The table lists the maximum atomic spin moment, change in volume per atom, maximum gap near the Fermi level and distance to the site's neighbours of 9 point defects in crystals that contain oxygen. All values were calculated with PBEsol in Quantum ESPRESSO.

| crystal | crystal structure | defect | max. spin moment of an atom (μB) | change in volume (%) | max. gap near the Fermi level (eV) | mean distance to neighbours (Å) |
|---|---|---|---|---|---|---|
| Sr2NiWO6 | I4/m | 16.7% N | 0.78 | −2.95 | 0.4 | 1.843 |
| SiO2 | C2/c | 12.5% N | 0.50 | 3.57 | 4.1 | 1.682 |
| BaSrTi2O6 | Amm2 | 8.33% N | 0.49 | 0.73 | 1.2 | 1.955 |
| WSnO5 | C2 | In-doped, cell of 28 atoms | 0.38 | 1.31 | 2.4 | 2.146 |
| Sc2Si2O7 | C2/m | 16.7% Mg | 0.20 | 0.05 | 4.4 | 2.124 |
| ScGa2InO6 | R3 | Hg-doped, cell of 40 atoms | 0.15 | 0.77 | 2.2 | 2.296 |
| RbAuO | I4/mmm | 25% F | 0.14 | 3.31 | 0.8 | 2.614 |
| AlCuO2 | R-3m | Cd-doped, cell of 28 atoms | 0.11 | 5.34 | 1.9 | 2.210 |
| TiO2 | Pnma | Sc-doped, cell of 24 atoms | 0.10 | 3.56 | 2.7 | 2.026 |

The smallest maximum atomic spin moment belongs to Sc-doped TiO2 (0.10 μB). The largest belongs to Sr2NiWO6 with 16.7% N (0.78 μB). The distance to the site's neighbours tends to fall as the maximum atomic spin moment rises. When the maximum atomic spin moment is larger, the distance to the site's neighbours is mostly smaller. Hg-doped ScGa2InO6 and Sc-doped TiO2 break the pattern. The maximum atomic spin moment is 0.15 μB for Hg-doped ScGa2InO6 and 0.10 μB for Sc-doped TiO2. The distance to the site's neighbours is 2.296 Å for Hg-doped ScGa2InO6 and 2.026 Å for Sc-doped TiO2, so that of Hg-doped ScGa2InO6 is larger.